## Computed lattice parameter a and density of crystals of space group P4/nmm that contain germanium

This memo covers 13 crystals of space group P4/nmm that contain germanium. For each one the table gives lattice parameter a and density, as calculated with PET-OMAD-S in UPET.

| crystal | a (Å) | density (g/cm³) |
|---|---|---|
| CaGeBN | 3.74 | 4.15 |
| HfGeTe | 3.84 | 10.08 |
| Cu2Ge | 3.68 | 8.28 |
| NaAlGe | 4.14 | 3.22 |
| PdMoGe | 3.74 | 9.86 |
| LiBe2GeSn | 3.86 | 4.50 |
| HfGeSe | 3.67 | 9.97 |
| HfGeS | 3.59 | 9.27 |
| PdWGe | 3.78 | 12.78 |
| CaBe2Ge2 | 3.98 | 4.36 |
| LiBe2SiGe | 3.72 | 3.00 |
| HfPdGe | 3.98 | 11.21 |
| LiBe2CdGe | 3.64 | 4.56 |

We could not find any clear link between density and lattice parameter a in these results. NaAlGe comes out on top for lattice parameter a with 4.14 Å, while HfGeS sits at the bottom with 3.59 Å. Going down the group in the series HfGeS 3.59 Å, HfGeSe 3.67 Å, HfGeTe 3.84 Å, the lattice parameter a rises at every step.